We calculated the Grüneisen parameter and c-axis phonon-limited hole mobility at 300 K of 11 crystals of four elements with PBEsol, using Quantum ESPRESSO. The results are shown in the table below. The mobility also draws on other calculations: HSE06 bands from VASP, and GGA electron–phonon couplings from Quantum ESPRESSO.

```
crystal   structure  Grüneisen parameter at 300 K  c-axis phonon-limited hole mobility at 300 K (cm²/(V s))
MgCdSeS        P3m1                          0.42                                                     13.07
ZnCdSeS        P3m1                          0.63                                                     27.35
ZnCdSeS         R3m                          0.68                                                     32.23
BaAlSiH        P3m1                          1.15                                                     68.97
GaBPN          P3m1                          0.80                                                     79.04
BaAlGeH        P3m1                          1.19                                                     83.89
YScInN3        P3m1                          1.92                                                    142.11
ScAlGaN3       P3m1                          1.96                                                    231.54
CaAlSiH        P3m1                          1.16                                                    240.93
YScGaN3        P3m1                          2.18                                                    316.90
YScAlN3        P3m1                          1.93                                                    509.53
```

The Grüneisen parameter and the c-axis phonon-limited hole mobility at 300 K tend to go together here. In most cases, a crystal whose Grüneisen parameter is larger also has a c-axis phonon-limited hole mobility at 300 K that is higher, although there can be exceptions. One exception is given by YScInN3 and CaAlSiH, with values of Grüneisen parameter of 1.92 and 1.16 and values of c-axis phonon-limited hole mobility at 300 K of 142.11 cm²/(V s) and 240.93 cm²/(V s). Here the crystal with the larger Grüneisen parameter, YScInN3, has the lower c-axis phonon-limited hole mobility at 300 K. Consider the series YScAlN3 509.53 cm²/(V s), YScGaN3 316.90 cm²/(V s), YScInN3 142.11 cm²/(V s). Only one element changes here, each time to the next one down the same group, and the c-axis phonon-limited hole mobility at 300 K goes down at each step.

We should add that whether every one of these crystals can be made is not something these calculations reveal. Some of them are only on paper.